## Maximum zone-centre phonon frequency without LO shift, transverse speed of sound and minimum optical phonon frequency of crystals that contain aluminium

Logged here are 10 crystals that contain aluminium with their maximum zone-centre phonon frequency without LO shift, transverse speed of sound and minimum optical phonon frequency, computed at the r2SCAN+rVV10 level using VASP.

```
crystal	structure	max. phonon at Γ, no LO shift (cm⁻¹)	transverse speed of sound (km/s)	min. optical phonon at Γ (cm⁻¹)
Al3P2N	P3m1	694.1	4.6	98.67
Al3As2P	I-4m2	436.5	3.8	91.90
Al3AsP2	P3m1	447.9	4.2	82.46
Al3SbAs2	I-4m2	376.3	3.2	75.09
AlGaSbP	Pmm2	403.3	3.1	57.96
AlGaBiP	Pmm2	390.2	2.5	51.49
InAlSb2	P-4m2	314.8	2.3	49.56
AlGa2SbP2	P3m1	431.2	3.3	41.77
AlGa2SbAs2	P3m1	364.5	2.8	33.81
Al2In2SbP3	Pm	379.9	2.9	22.19
```

Of the crystals listed, Al3P2N has the highest transverse speed of sound, at 4.6 km/s, whilst InAlSb2 has the lowest, at 2.3 km/s. Taken across the table, the crystals with the higher transverse speed of sound mostly show the higher maximum zone-centre phonon frequency without LO shift too.

Al3SbAs2 goes against this: its transverse speed of sound is higher than that of AlGaBiP (3.2 km/s against 2.5 km/s), yet its maximum zone-centre phonon frequency without LO shift is lower (376.3 cm⁻¹ against 390.2 cm⁻¹). Of the crystals listed, 6 contain antimony. Their mean transverse speed of sound is 2.9 km/s, whilst the others come to 3.8 km/s.